Calculations with SIESTA at the PBEsol level yielded the lattice parameter b and lattice parameter a reported below for 6 crystals of space group Pmmm that contain silver.

| crystal | b (Å) | a (Å) |
|---|---|---|
| Al4CoNi2Ag | 5.870 | 2.90 |
| Nb3AgPtW3 | 4.405 | 3.40 |
| Ta3AgPtW3 | 4.391 | 3.43 |
| GaNi2Cu2Ag3 | 3.999 | 3.79 |
| AgPtW3Mo3 | 3.966 | 3.95 |
| NiAg2Pd | 3.863 | 2.75 |

Of all entries, Al4CoNi2Ag shows the largest lattice parameter b, 5.870 Å, and NiAg2Pd the smallest, 3.863 Å. Within this table, the lattice parameter a and the lattice parameter b show no clear relation to each other.